Point defects in crystals that contain oxygen: calculated distance to the site's neighbours and change in volume per atom

The distance to the site's neighbours and change in volume per atom in this table belong to 8 point defects in crystals that contain oxygen and result from calculations with WC in Quantum ESPRESSO 7.5.

```
crystal	crystal structure	defect	mean distance to neighbours (Å)	change in volume (%)
MgSiO3	Imm2	25% Al	1.8887	2.584
SrTiO3	cubic perovskite	Ni-doped, cell of 40 atoms	1.8966	-1.521
LaAlO3	R-3c	25% Ni	1.9369	0.700
KLaTi2O6	P4/mmm	16.7% N	2.0174	1.758
GeO2	rutile	25% F	2.2168	14.950
LiNbO3	R3c	25% Cu	2.3887	1.067
BaSrTi2O6	Amm2	16.7% P	2.5166	17.779
Ba2PbO4	I4/mmm	25% Cl	2.6057	29.452
```

The distance to the site's neighbours ranges from 1.8887 Å for MgSiO3 with 25% Al up to 2.6057 Å for Ba2PbO4 with 25% Cl. Sort the table by distance to the site's neighbours, and the change in volume per atom mostly increases along with it. The tendency breaks for LaAlO3 with 25% Ni and MgSiO3 with 25% Al. With 1.9369 Å against 1.8887 Å, the distance to the site's neighbours of LaAlO3 with 25% Ni is larger, yet its change in volume per atom (0.700 %) is smaller than that of MgSiO3 with 25% Al (2.584 %).